Listed below are 9 sheets that contain bromine together with their density of states near the Fermi level and layer spacing. These values were obtained from rev-vdW-DF2 calculations in VASP 6.6.1.

| crystal | form | DOS within 0.2 eV of the Fermi level (states/eV per atom) | layer spacing (Å) |
|---|---|---|---|
| CoSBr | 4 layers | 0.30 | 7.9913 |
| AlCuPBr | 2 layers | 0.48 | 6.7798 |
| NiSBr | 2 layers | 0.63 | 7.7308 |
| TiMnS2Br2 | 2 layers | 0.64 | 7.6883 |
| FeCoPBr | 3 layers | 0.70 | 5.2043 |
| Fe2PBr | 4 layers | 0.70 | 5.8157 |
| FeBr2 | 4 layers | 0.94 | 6.2383 |
| VFeBr6 | 2 layers | 1.47 | 6.0008 |
| PdBr2 | 3 layers | 1.76 | 5.6824 |

The density of states near the Fermi level ranges from 0.30 states/eV per atom for CoSBr to 1.76 states/eV per atom for PdBr2. The data indicate that layer spacing and density of states near the Fermi level tend to move in opposite directions. A larger layer spacing is mostly accompanied by a lower density of states near the Fermi level. This does not hold for VFeBr6 and FeCoPBr. The layer spacing is 6.0008 Å for VFeBr6 and 5.2043 Å for FeCoPBr, whereas the density of states near the Fermi level is 1.47 states/eV per atom for VFeBr6 and 0.70 states/eV per atom for FeCoPBr, so that the density of states near the Fermi level of VFeBr6 is higher.